Calculations with PBE in Quantum ESPRESSO 7.5 supply the maximum gap near the Fermi level and distance to the site's neighbours of the 10 point defects in crystals that contain gallium shown below.

| crystal | crystal structure | defect | max. gap near the Fermi level (eV) | mean distance to neighbours (Å) |
|---|---|---|---|---|
| Ga2AsP | P-4m2 | 12.5% Si, +1% biaxial strain in the (001) plane | 0.63 | 2.4130 |
| Al3GaIn2N6 | P31m | Si-doped, cell of 36 atoms | 1.28 | 1.8271 |
| Al3GaO6 | R3 | 16.7% Si | 3.17 | 1.8333 |
| ScAlGa2N4 | P3m1 | Zr-doped, cell of 32 atoms | 2.27 | 2.0709 |
| Ga2O3 | R-3c | 25% Ge | 1.21 | 2.1040 |
| GaP | wurtzite | 25% Zn | 1.00 | 2.3849 |
| GaInO3 | R32 | 25% Ge | 1.00 | 2.0006 |
| AlGa4InN6 | P3m1 | P-doped, cell of 48 atoms | 0.77 | 2.2116 |
| GaIn5P6 | P3m1 | 6.67% Sn | 0.26 | 2.5823 |
| LaGaO3 | R-3c | Zn-doped, cell of 30 atoms | 3.28 | 2.0535 |

Taken as a whole, the table shows a smaller maximum gap near the Fermi level for crystals whose distance to the site's neighbours is larger. The tendency does not hold for Zn-doped LaGaO3 and Si-doped Al3GaIn2N6. With a distance to the site's neighbours of 2.0535 Å, Zn-doped LaGaO3 lies above Si-doped Al3GaIn2N6 at 1.8271 Å, yet the maximum gap near the Fermi level of Zn-doped LaGaO3 is larger, with 3.28 eV against 1.28 eV. The 3 crystals that contain phosphorus have a mean distance to the site's neighbours of 2.4601 Å, while the remaining crystals have a mean of 2.0144 Å.